Listed here are the maximum atomic spin moments of 7 crystals of four elements, as obtained from RPBE calculations run in PySCF. The crystal structures had been relaxed with PBE before these calculations. Mind that the mean atomic mass is not calculated here. It is fixed by the chemical formula.

```
crystal     structure  max. spin moment of an atom (μB)  mean atomic mass (u)
VFeCoGe         F-43m                              1.04                  59.6
BaCaRu2O6       Fm-3m                              1.10                  47.6
VFeIrGe         F-43m                              1.95                  92.9
YbMnReSb2        P3m1                              3.19                 131.5
EuCd2SbAs       P-3m1                              6.99                 114.7
EuCd2SbAs        P3m1                              6.99                 114.7
LaGdPt2Bi2      P-4m2                              7.08                 184.0
```

Of the crystals in the table, LaGdPt2Bi2 has the largest maximum atomic spin moment (7.08 μB) and VFeCoGe the smallest (1.04 μB). If one sorts the crystals by mean atomic mass, the maximum atomic spin moment mostly increases along with it: a higher mean atomic mass tends to come with a larger maximum atomic spin moment. Compare YbMnReSb2 with EuCd2SbAs (P-3m1). The mean atomic mass of YbMnReSb2 is higher (131.5 u against 114.7 u), while its maximum atomic spin moment is smaller (3.19 μB against 6.99 μB), contrary to the tendency.